**Table of Fermi velocity and density of states near the Fermi level for elemental crystals**

Listed here are 6 elemental crystals together with their Fermi velocity and density of states near the Fermi level. All values were obtained from revPBE calculations carried out in GPAW. The calculations start from structures previously relaxed with PBE.

| crystal | structure | mean Fermi velocity (×10⁵ m/s) | DOS within 0.2 eV of the Fermi level (states/eV per atom) |
|---|---|---|---|
| Au | fcc | 16.31 | 0.24 |
| In | bcc | 14.55 | 0.48 |
| W | bcc | 7.86 | 0.44 |
| Nb | bcc | 5.50 | 1.55 |
| Ir | hcp | 5.11 | 1.23 |
| Co | fcc | 3.76 | 1.16 |

Of the crystals listed, Nb has the highest density of states near the Fermi level, at 1.55 states/eV per atom, and Au has the lowest, at 0.24 states/eV per atom. A higher Fermi velocity tends to go with a lower density of states near the Fermi level, although the relation is not strict. The tendency does not hold for Nb and Co: Nb has the higher Fermi velocity of the two, 5.50 ×10⁵ m/s against 3.76 ×10⁵ m/s, but its density of states near the Fermi level, 1.55 states/eV per atom, is higher than that of Co, 1.16 states/eV per atom.